Values of band gaps on the k-point mesh for 7 crystals of space group I4_1/a are given below. They were computed with VASP using r2SCAN. The calculations use structures previously relaxed with PBE+U. Gaps under 0.1 eV are given as zero. Unlike the other columns, mean atomic mass does not come from the calculations but from the formula.

```json
[
  {"crystal": "MgV2O4", "mean atomic mass (u)": 27, "gap on the k-point mesh (eV)": 0.00},
  {"crystal": "ScFe2O4", "mean atomic mass (u)": 32, "gap on the k-point mesh (eV)": 0.00},
  {"crystal": "V2CdO4", "mean atomic mass (u)": 40, "gap on the k-point mesh (eV)": 0.63},
  {"crystal": "CdCoF4", "mean atomic mass (u)": 41, "gap on the k-point mesh (eV)": 1.71},
  {"crystal": "Ho2Cr2O7", "mean atomic mass (u)": 50, "gap on the k-point mesh (eV)": 0.00},
  {"crystal": "BiVO4", "mean atomic mass (u)": 54, "gap on the k-point mesh (eV)": 2.37},
  {"crystal": "MnPbF4", "mean atomic mass (u)": 56, "gap on the k-point mesh (eV)": 3.83}
]
```

Band gap on the k-point mesh and mean atomic mass tend to rise together across the table. V2CdO4 departs from the tendency relative to Ho2Cr2O7: band gap on the k-point mesh 0.63 eV against 0.00 eV, mean atomic mass 40 u against 50 u. Its mean atomic mass is thus lower although its band gap on the k-point mesh is larger.